**Calculated Fermi velocity and density of states near the Fermi level of crystals that contain copper**

For 17 crystals that contain copper, the Fermi velocity and density of states near the Fermi level were calculated with revTPSS in VASP. The values are collected in the following table. The geometries had been optimized with PBE prior to the calculations reported here. Unlike the other columns, the mean atomic mass is obtained from the formula rather than from the calculations.

<table>
<tr><th>crystal</th><th>mean Fermi velocity (×10⁵ m/s)</th><th>mean atomic mass (u)</th><th>DOS within 0.2 eV of the Fermi level (states/eV per atom)</th></tr>
<tr><td>Cu3Ge (Cu3Au type)</td><td>9.7</td><td>66</td><td>0.326</td></tr>
<tr><td>NiCuSn2 (P-3m1)</td><td>8.6</td><td>90</td><td>0.397</td></tr>
<tr><td>CuPt (R-3m)</td><td>7.3</td><td>129</td><td>0.434</td></tr>
<tr><td>Cu2TeSe (P-6m2)</td><td>6.2</td><td>83</td><td>0.570</td></tr>
<tr><td>GaCuO2 (P4/mmm)</td><td>4.1</td><td>41</td><td>0.469</td></tr>
<tr><td>AlCoCu2 (P2/m)</td><td>3.9</td><td>53</td><td>0.543</td></tr>
<tr><td>CoCu2Sn (P4/mmm)</td><td>3.9</td><td>76</td><td>0.621</td></tr>
<tr><td>Mn2ZnCu (P4/mmm)</td><td>3.5</td><td>60</td><td>0.798</td></tr>
<tr><td>CdCuO2 (P4/mmm)</td><td>3.5</td><td>52</td><td>0.584</td></tr>
<tr><td>CoCu2Ag (P2/m)</td><td>3.4</td><td>73</td><td>0.700</td></tr>
<tr><td>CuAuO2 (R-3m)</td><td>3.4</td><td>73</td><td>0.478</td></tr>
<tr><td>CuRu (C2/m)</td><td>3.3</td><td>82</td><td>0.840</td></tr>
<tr><td>CuO (P4_2/mmc)</td><td>3.0</td><td>40</td><td>0.554</td></tr>
<tr><td>CuRh (Pmma)</td><td>2.9</td><td>83</td><td>1.114</td></tr>
<tr><td>NiCuRu (I4mm)</td><td>2.7</td><td>74</td><td>1.261</td></tr>
<tr><td>NiCu (C2/m)</td><td>2.5</td><td>61</td><td>1.058</td></tr>
<tr><td>ZnCuO2 (P-4m2)</td><td>2.0</td><td>40</td><td>0.520</td></tr>
</table>

Of all entries, NiCuRu shows the highest density of states near the Fermi level and Cu3Ge the lowest, with values of 1.261 states/eV per atom and 0.326 states/eV per atom. The table shows a tendency for the Fermi velocity to be lower in crystals whose density of states near the Fermi level is higher. Mn2ZnCu and ZnCuO2 run against this tendency. Mn2ZnCu has the higher density of states near the Fermi level of the two (0.798 states/eV per atom and 0.520 states/eV per atom), while its Fermi velocity is higher (3.5 ×10⁵ m/s and 2.0 ×10⁵ m/s). The 3 crystals that contain nickel have a mean density of states near the Fermi level of 0.905 states/eV per atom, while the others average 0.611 states/eV per atom.